# Calculated volume per atom, effective electron mass and band gap for crystals that contain gallium

The following table covers 13 crystals that contain gallium and gives their volume per atom, effective electron mass and band gap as calculated with PBE+D4 in CP2K 2026.2.

| crystal | volume per atom (Å³) | electron mass (mₑ) | band gap (eV) |
|---|---|---|---|
| Al3GaInSb5 (Cm) | 30.2 | 0.053 | 0.68 |
| Al4GaSb5 (Imm2) | 29.1 | 0.161 | 0.97 |
| Al3GaSb2AsP (Pm) | 25.1 | 0.167 | 0.34 |
| AlGa2SbAs2 (I-4m2) | 24.8 | 0.034 | 0.32 |
| AlGa2InAs4 (P-4m2) | 24.3 | 0.030 | 0.37 |
| Al2Ga2As3P (Cm) | 22.2 | 0.091 | 1.06 |
| AlGa2As2P (Imm2) | 22.0 | 0.088 | 1.11 |
| Al3Ga2InAs2P4 (Cm) | 22.0 | 0.197 | 1.29 |
| Al3GaInP5 (Imm2) | 21.3 | 0.367 | 1.43 |
| GaP (R-3m) | 20.3 | 0.277 | 0.83 |
| LuGaO3 (Cm) | 16.0 | 0.398 | 2.49 |
| GaBP2 (R3m) | 15.6 | 0.317 | 0.38 |
| Ga2SiO5 (Pnma) | 11.5 | 0.346 | 3.22 |

LuGaO3 has the largest effective electron mass in the table, at 0.398 mₑ, and AlGa2InAs4 the smallest, at 0.030 mₑ. Crystals with a larger effective electron mass mostly have a smaller volume per atom. Compare Al4GaSb5 and AlGa2InAs4. The effective electron mass of Al4GaSb5 is larger, 0.161 mₑ against 0.030 mₑ, yet its volume per atom of 29.1 Å³ is larger than the 24.3 Å³ of AlGa2InAs4. Crystals that contain aluminium, 9 in all, average 0.132 mₑ in effective electron mass, against 0.335 mₑ for the remainder.

These calculations do not establish that every crystal here can be made. Some exist only on paper.